The table lists 7 films that contain sodium with their mean nearest-neighbour distance and band gap, calculated with r2SCAN in VASP 6.6.1.

| crystal | crystal structure | film | mean nearest-neighbour distance (Å) | band gap (eV) |
|---|---|---|---|---|
| NaBF4(001) | Cmcm | 10.3 Å | 1.5474 | 8.9 |
| NaCNO(11-20) | R3m | 6.9 Å | 1.4811 | 5.2 |
| NaBrO3(001) | P2_13 | 10.0 Å | 1.8014 | 5.0 |
| NaYS2(11-20) | R-3m | 8.0 Å | 2.6621 | 2.9 |
| NaNiO2(100) | C2/m | 5.0 Å | 1.9234 | 0.3 |
| NaBi(110) | P4/mmm | 19.2 Å | 3.2844 | 0.0 |
| Na6ZnGe2(010) | C2/m | 5.2 Å | 2.6894 | 0.0 |

A larger mean nearest-neighbour distance tends to go with a smaller band gap in this table. For NaBF4(001) and NaCNO(11-20), the mean nearest-neighbour distance is 1.5474 Å and 1.4811 Å, and the band gap is 8.9 eV and 5.2 eV. Here the crystal with the larger mean nearest-neighbour distance has the larger band gap, against the tendency. The mean nearest-neighbour distance ranges from 1.4811 Å for NaCNO(11-20) to 3.2844 Å for NaBi(110).